We calculate mean nearest-neighbour distance and surface energy for 6 films that contain carbon with MACE-MPA-0, using MACE 0.3.16, and list them below.

```
crystal         crystal structure   film  mean nearest-neighbour distance (Å)  surface energy (J/m²)
LaC2(100)                  I4/mmm  9.7 Å                               1.7420                   1.14
NbSi3C4(11-20)               P3m1  7.8 Å                               1.8826                   2.13
CsCN(010)                    Amm2  8.6 Å                               1.8855                   0.19
Ta2VC3(10-10)               P-3m1  5.4 Å                               2.0194                   2.75
TaNbC2(11-20)               P-6m2  3.7 Å                               2.0638                   2.32
Cs2PtC2(11-20)              P-3m1  5.8 Å                               2.2137                   0.13
```

The mean nearest-neighbour distance ranges from 1.7420 Å for LaC2(100) to 2.2137 Å for Cs2PtC2(11-20). The surface energy and the mean nearest-neighbour distance show no clear relation here.